Computed values for films with (110) faces: band gap, electron affinity and ionisation energy

The following table contains the band gap, electron affinity and ionisation energy of 7 films with (110) faces. None of the values are measured. They were obtained from calculations with RPBE in VASP. Before these calculations, the structures had been relaxed with PBE.

```
crystal      crystal structure             film  band gap (eV)  electron affinity (eV)  ionisation energy (eV)
SiO2(110)               rutile            6.0 Å           4.01                     4.0                     8.0
TiSiO4(110)             I4_1md            6.6 Å           2.09                     5.5                     7.6
SiGe(110)          zinc blende  6.0 Å, H-capped           1.62                     3.1                     4.7
CdTe(110)          zinc blende            9.3 Å           1.49                     3.8                     5.2
ZnO(110)           zinc blende            8.2 Å           1.29                     4.5                     5.8
ScN(110)             rock salt            9.6 Å           0.53                     2.7                     3.2
InN(110)           zinc blende           14.3 Å           0.31                     4.7                     5.0
```

Of all the entries, InN(110) shows the smallest band gap and SiO2(110) the largest, with values of 0.31 eV and 4.01 eV respectively. The ionisation energy and the band gap tend to rise together: most crystals with a higher ionisation energy also have a larger band gap. Not every pair follows this rule. With 5.8 eV against 4.7 eV, ZnO(110) has a higher ionisation energy than SiGe(110), but its band gap is smaller: 1.29 eV compared with 1.62 eV. Averaged over the 3 crystals that contain silicon, the band gap is 2.57 eV. For the remaining crystals the mean is 0.91 eV.